### Tabulated elastic constant C12, elastic constant C33 and Young's modulus of crystals that contain cadmium

The following table contains calculated values of the elastic constant C12, elastic constant C33 and Young's modulus for 13 crystals that contain cadmium. The calculations were performed in MACE with MACE-MPA-0.

| crystal | structure | C12 (GPa) | C33 (GPa) | Young's modulus (GPa) |
|---|---|---|---|---|
| HfCdB2O6 | R-3 | 99.7 | 147 | 147 |
| SrCdO2 | P4/mmm | 66.3 | 184 | 144 |
| AlGaIn2Cd2O8 | R3m | 104.5 | 252 | 110 |
| Mg2Cd2SO3 | P4/mmm | 65.4 | 160 | 130 |
| Mg2Cd4Se3S3 | P-3m1 | 44.7 | 104 | 73 |
| Cd6Sb3As | R-3m | 29.8 | 50 | 15 |
| HfZnCdSnO6 | R3 | 139.4 | 225 | 195 |
| Li2CdSiSe4 | I-4 | 21.3 | 44 | 38 |
| Cd5Se4O | I4/mmm | 42.7 | 78 | 66 |
| AlCdNi6C2 | P4/mmm | 117.6 | 279 | 169 |
| CdPb2S3 | P-3m1 | 46.0 | 84 | 54 |
| Mg4CdTe5 | R3m | 26.5 | 56 | 31 |
| In4CdAs4Se | R3m | 36.4 | 90 | 50 |

The highest Young's modulus in the table belongs to HfZnCdSnO6 (195 GPa). The lowest belongs to Cd6Sb3As (15 GPa). As a rule, though not without exceptions, the crystals with the higher Young's modulus are also those with the higher elastic constant C12. This does not hold for SrCdO2 and AlGaIn2Cd2O8. The Young's modulus is 144 GPa for SrCdO2 and 110 GPa for AlGaIn2Cd2O8, whereas the elastic constant C12 is 66.3 GPa for SrCdO2 and 104.5 GPa for AlGaIn2Cd2O8, so that the elastic constant C12 of SrCdO2 is lower. Averaged over the 6 crystals that contain oxygen, the Young's modulus is 132 GPa. For the others, the average is 61 GPa.